# Films with (010) faces that contain arsenic: band gap, surface energy and ionisation energy

The table below lists the band gap, surface energy and ionisation energy of 8 films with (010) faces that contain arsenic, all calculated with PBEsol in VASP.

| crystal | crystal structure | film | band gap (eV) | surface energy (J/m²) | ionisation energy (eV) |
|---|---|---|---|---|---|
| Al2Ga3Sb3As2(010) | Cm | 8.4 Å | 0.741 | 0.618 | 4.9 |
| CdAs(010) | Pbca | 3.9 Å | 0.835 | 0.438 | 4.6 |
| Ga5As3P2(010) | Cm | 5.9 Å | 0.192 | 0.798 | 5.2 |
| AlGaIn3As5(010) | Cm | 6.3 Å | 0.332 | 0.652 | 5.0 |
| Al2In2As3P(010) | Cm | 6.2 Å | 0.353 | 0.736 | 5.2 |
| Ga2In2SbAs3(010) | Cm | 6.3 Å | 0.174 | 0.553 | 4.9 |
| AlIn2AsP2(010) | Cm | 6.2 Å | 0.484 | 0.758 | 5.3 |
| Ga4SbAsP2(010) | Cm | 10.0 Å | 0.657 | 0.671 | 5.0 |

Of all the crystals listed, Ga5As3P2(010) has the highest surface energy and CdAs(010) the lowest surface energy: 0.798 J/m² and 0.438 J/m², respectively. Going up in surface energy, the ionisation energy mostly goes up as well: a higher surface energy tends to come with a higher ionisation energy.

One exception is Ga5As3P2(010) compared with AlIn2AsP2(010): the surface energy of Ga5As3P2(010) is higher (0.798 J/m² against 0.758 J/m²), but its ionisation energy is lower, at 5.2 eV against 5.3 eV. Taking the 4 crystals that contain phosphorus as one group, their mean surface energy is 0.741 J/m², while the other crystals average 0.565 J/m².